### Computed density and volume per atom for crystals that contain fluorine

Runs in VASP with RPBE gave the density and volume per atom of the 9 crystals that contain fluorine listed in the table. The column for mean atomic mass came from the chemical formula alone, not from any calculation.

| crystal | density (g/cm³) | volume per atom (Å³) | mean atomic mass (u) |
|---|---|---|---|
| ZrReF (P-6m2) | 10.37 | 15.8 | 98.81 |
| MnF2 (rutile) | 3.60 | 14.3 | 30.98 |
| CaF2 (P4/mmm) | 2.90 | 14.9 | 26.02 |
| CdF2 (fluorite) | 5.75 | 14.5 | 50.14 |
| TaF3 (ReO3 type) | 5.49 | 18.0 | 59.49 |
| BaF2 (fluorite) | 4.46 | 21.8 | 58.44 |
| ScF3 (ReO3 type) | 2.44 | 17.4 | 25.49 |
| GaF (zinc blende) | 3.02 | 24.4 | 44.36 |
| BaLiF3 (cubic perovskite) | 4.75 | 14.1 | 40.25 |

At the top of the range for density stood ZrReF with 10.37 g/cm³, and at the bottom stood ScF3 with 2.44 g/cm³. Crystals with a higher mean atomic mass mostly had a higher density as well. TaF3 and CdF2 were one exception. Although TaF3 had the higher mean atomic mass (59.49 u, against 50.14 u for CdF2), its density of 5.49 g/cm³ was lower than the 5.75 g/cm³ of CdF2. Although the atoms of TaF3 were heavier on average, it was the less dense of the two. Its volume per atom was 18.0 Å³, compared with 14.5 Å³ for CdF2, and density is mean atomic mass divided by volume per atom. That explained it fully.

Compared with measurement, RPBE usually gives slightly larger volumes and thus slightly smaller densities.